We compute the elastic constant C33, minimum optical phonon frequency and elastic constant C44 of 8 crystals that contain nitrogen with PET-MAD-S 1.6, using UPET 0.3.1, and collect the results in the table below.

| crystal | C33 (GPa) | min. optical phonon at Γ (cm⁻¹) | C44 (GPa) |
|---|---|---|---|
| Pd2NCl (P4_2) | 48.08 | 25.87 | 1.5 |
| AlIn2Sb2N (I-4m2) | 87.54 | 45.45 | 34.1 |
| Zr4AlN3 (P6_3/mmc) | 261.26 | 49.60 | 130.2 |
| Al2In4PN5 (P3m1) | 271.31 | 45.87 | 51.8 |
| Y2Sc5GaN8 (P4/mmm) | 381.29 | -157.31 | 136.8 |
| YSc2N3 (P-3m1) | 381.54 | 148.30 | 146.3 |
| Ga2BN3 (R3) | 555.49 | 162.02 | 118.7 |
| HfW2MoN4 (P3m1) | 629.31 | 89.29 | 242.5 |

The elastic constant C33 and the minimum optical phonon frequency follow a common trend: where the elastic constant C33 is higher, the minimum optical phonon frequency is usually higher too. Compared with AlIn2Sb2N, Y2Sc5GaN8 has a higher elastic constant C33 (381.29 GPa against 87.54 GPa), yet a lower minimum optical phonon frequency (-157.31 cm⁻¹ against 45.45 cm⁻¹), contrary to the trend. Y2Sc5GaN8 and YSc2N3 show that a similar elastic constant C33 (381.29 GPa, 381.54 GPa) does not imply a similar minimum optical phonon frequency (-157.31 cm⁻¹, 148.30 cm⁻¹). The minimum optical phonon frequency ranges from -157.31 cm⁻¹ for Y2Sc5GaN8 to 162.02 cm⁻¹ for Ga2BN3. Where the table gives a negative phonon frequency, the frequency is imaginary, and the structure is not stable in this form.